### Table of mean nearest-neighbour distance and surface energy for films with (0001) faces

This table gives mean nearest-neighbour distance and surface energy for 10 films with (0001) faces, all values calculated with PBE in GPAW.

| crystal | crystal structure | film | mean nearest-neighbour distance (Å) | surface energy (J/m²) |
|---|---|---|---|---|
| Li3Ga2(0001) | R-3m | 9.2 Å | 2.62 | 1.64 |
| Lu(0001) | hcp | 21.9 Å | 3.39 | 1.17 |
| K3P(0001) | P6_3/mmc | 15.2 Å | 3.35 | 0.21 |
| Co2Ru(0001) | CdI2 type | 6.2 Å | 2.54 | 2.34 |
| Mn3Sn(0001) | P6_3/mmc | 4.3 Å | 2.65 | 1.47 |
| WSi2(0001) | P6_222 | 11.1 Å | 2.51 | 1.90 |
| TiC(0001) | P6_3/mmc | 12.9 Å | 2.08 | 1.72 |
| Pd(0001) | hcp | 13.7 Å | 2.77 | 1.25 |
| Zr(0001) | hcp | 5.2 Å | 2.96 | 1.53 |
| Al3Ni2(0001) | P-3m1 | 9.8 Å | 2.43 | 1.68 |

Of the crystals listed, Co2Ru(0001) has the highest surface energy (2.34 J/m²) and K3P(0001) the lowest surface energy (0.21 J/m²). Crystals with a larger mean nearest-neighbour distance generally have a lower surface energy. The tendency does not hold for Co2Ru(0001) and TiC(0001): the mean nearest-neighbour distance of Co2Ru(0001) is larger (2.54 Å against 2.08 Å), while its surface energy is higher (2.34 J/m² against 1.72 J/m²). The mean nearest-neighbour distance of Lu(0001) (3.39 Å) is close to that of K3P(0001) (3.35 Å), while the surface energy is 1.17 J/m² and 0.21 J/m² respectively.